For 10 films that contain scandium, the electron affinity, ionisation energy and band gap were determined by calculation. The method was rSCAN and the code was VASP 6.6.1. The calculations employ structures relaxed in advance with PBEsol.

| crystal | crystal structure | film | electron affinity (eV) | ionisation energy (eV) | band gap (eV) |
|---|---|---|---|---|---|
| Sc2SnSe2O3(001) | – | 10 Å, Se at the surface | 5.5 | 5.7 | 0.213 |
| ScInN2(110) | P4/mmm | 4.6 Å | 3.6 | 3.9 | 0.302 |
| Sc3C2F(11-20) | P-3m1 | 5.0 Å | 3.1 | 3.6 | 0.440 |
| Sc2AlIn3N6(010) | – | 10 Å, N at the surface | 3.5 | 4.1 | 0.640 |
| ScAlN2(11-20) | R-3m | 9.1 Å | 2.7 | 4.0 | 1.280 |
| Sc2Ga5In3N10(11-20) | – | 8 Å, Sc at the surface | 2.8 | 4.6 | 1.714 |
| Sc2Al5N7(110) | – | 11 Å, Sc at the surface | 1.8 | 3.6 | 1.835 |
| Sc2Al3GaN6(10-10) | – | 9 Å, Sc at the surface | 1.6 | 4.0 | 2.381 |
| Sc2SnO5(001) | – | 10 Å, O at the surface | 1.8 | 5.7 | 3.885 |
| Sc2O3(0001) | P-3m1 | 22.2 Å | 3.1 | 7.2 | 4.102 |

Values of the electron affinity range from 1.6 eV for Sc2Al3GaN6(10-10) to 5.5 eV for Sc2SnSe2O3(001). A larger electron affinity is, for the most part, accompanied by a smaller band gap. Comparing Sc2O3(0001) with Sc2Al5N7(110) illustrates a departure from the trend. With an electron affinity of 3.1 eV against 1.8 eV, Sc2O3(0001) might be expected to follow the pattern, yet its band gap of 4.102 eV is larger than the 1.835 eV found for Sc2Al5N7(110).